# Fermi velocity and density of states near the Fermi level of crystals with the hcp structure: Calculated Values

This table covers 8 crystals with the hcp structure. Their Fermi velocity and density of states near the Fermi level come from LDA (VWN) calculations run in FLEUR MaX-R8.1. Before these calculations, all structures had been relaxed with PBEsol.

```
crystal,mean Fermi velocity (×10⁵ m/s),DOS within 0.2 eV of the Fermi level (states/eV per atom)
Rb,6.6,0.9
Pd,2.5,2.3
Ag,12.9,0.3
Hf,3.8,0.8
Rh,4.0,1.6
Pb,10.4,0.5
Mo,5.2,1.3
Os,8.0,0.6
```

In most pairs, the crystal with the higher density of states near the Fermi level has the lower Fermi velocity. Mo and Hf run against this tendency: Mo has the higher density of states near the Fermi level (1.3 states/eV per atom against 0.8 states/eV per atom), yet its Fermi velocity is higher, 5.2 ×10⁵ m/s against 3.8 ×10⁵ m/s. The Fermi velocity ranges from 2.5 ×10⁵ m/s for Pd to 12.9 ×10⁵ m/s for Ag.